Calculated maximum atomic spin moments for 11 crystals that contain tantalum (PBE+U, VASP 6.6.1). Unlike the other columns, the mean atomic mass follows from the formula alone.

| crystal | structure | mean atomic mass (u) | max. spin moment of an atom (μB) |
|---|---|---|---|
| Li2TaNi3O8 | R-3m | 36 | 1.42 |
| LiTaCoO4 | P4_322 | 44 | 2.70 |
| Mg2Ta2Co2O9 | P-3c1 | 45 | 2.73 |
| TaCrO4 | I4_1md | 49 | 2.94 |
| SrTa2Mn2O9 | Cmc2_1 | 50 | 3.95 |
| SrTaFeO5 | C2/c | 51 | 4.22 |
| Rb2Ta4Fe2O13 | C2/m | 58 | 3.74 |
| Ba2TaMnO6 | I4/mmm | 61 | 3.84 |
| Eu3Ta2MnO9 | P-3m1 | 68 | 6.74 |
| Eu3Ta2CoO9 | P-3m1 | 68 | 6.73 |
| EuGd2Ta2O9 | I4/mmm | 69 | 6.84 |

EuGd2Ta2O9 has the largest maximum atomic spin moment, at 6.84 μB. Li2TaNi3O8 has the smallest, at 1.42 μB. Where the maximum atomic spin moment is larger, the mean atomic mass tends to be higher as well.

The trend fails for SrTa2Mn2O9 and Rb2Ta4Fe2O13. Although the maximum atomic spin moment of SrTa2Mn2O9 is larger (3.95 μB, against 3.74 μB), its mean atomic mass is lower, at 50 u against 58 u. Split by whether they contain europium: 3 crystals do, with a mean maximum atomic spin moment of 6.77 μB, and the rest average 3.19 μB.